The elastic constant C11 and bulk modulus of crystals that contain aluminium

The table below lists the elastic constant C11 and bulk modulus of 9 crystals that contain aluminium. All values were calculated with SevenNet-l3i5 in SevenNet.

```
crystal             C11 (GPa)  bulk modulus (GPa)
AlGaIn2Sb4 (R3m)        58.50                35.4
Al3In2As3P2 (R3m)      108.19                62.0
Al5In2P7 (I-4m2)       133.50                72.0
EuAl9CoPd (P-6m2)      123.28                83.7
Al2CuHgO4 (P-6m2)      271.49               134.4
Hf5Al2C3 (R-3m)        254.33               141.4
Sc3AlCd2O8 (R-3m)      240.84               142.3
BaZrAl2O6 (P4/mmm)     277.75               186.5
ZnAl2O4 (spinel)       270.14               191.4
```

As a rule, a higher bulk modulus goes with a higher elastic constant C11, though the rule need not hold for every pair. The tendency does not hold for Sc3AlCd2O8 and Al2CuHgO4. Although the bulk modulus is higher for Sc3AlCd2O8, at 142.3 GPa compared with 134.4 GPa, its elastic constant C11 of 240.84 GPa is lower than the 271.49 GPa of Al2CuHgO4. Averaged over the 3 crystals that contain indium, the bulk modulus is 56.5 GPa. For the remaining crystals the mean is 146.6 GPa.